For each of 7 crystals of space group Pa-3 that contain tellurium, the following table gives the elastic constant C44, lattice parameter a and shear modulus as calculated with PBEsol in VASP 6.6.1.

| crystal | C44 (GPa) | a (Å) | shear modulus (GPa) |
|---|---|---|---|
| PtTe2 | 30.15 | 6.590 | 29.7 |
| CdTe2 | 18.50 | 7.121 | 15.0 |
| RuTe2 | 71.36 | 6.375 | 84.5 |
| OsTe2 | 82.48 | 6.394 | 95.8 |
| PdTe2 | 27.68 | 6.576 | 28.3 |
| NiTe2 | 37.71 | 6.311 | 40.8 |
| FeTe2 | 75.90 | 6.178 | 89.5 |

Among these crystals, CdTe2 has the largest lattice parameter a, 7.121 Å, and FeTe2 the smallest lattice parameter a, 6.178 Å. Moving to entries with a higher shear modulus, one usually finds that the lattice parameter a is smaller.

An exception is OsTe2: its shear modulus (95.8 GPa) is higher than that of NiTe2 (40.8 GPa), yet its lattice parameter a, 6.394 Å, is larger than that of NiTe2 (6.311 Å). In NiTe2 6.311 Å, PdTe2 6.576 Å, PtTe2 6.590 Å, only one element changes, moving down its group, and the lattice parameter a goes up with each step.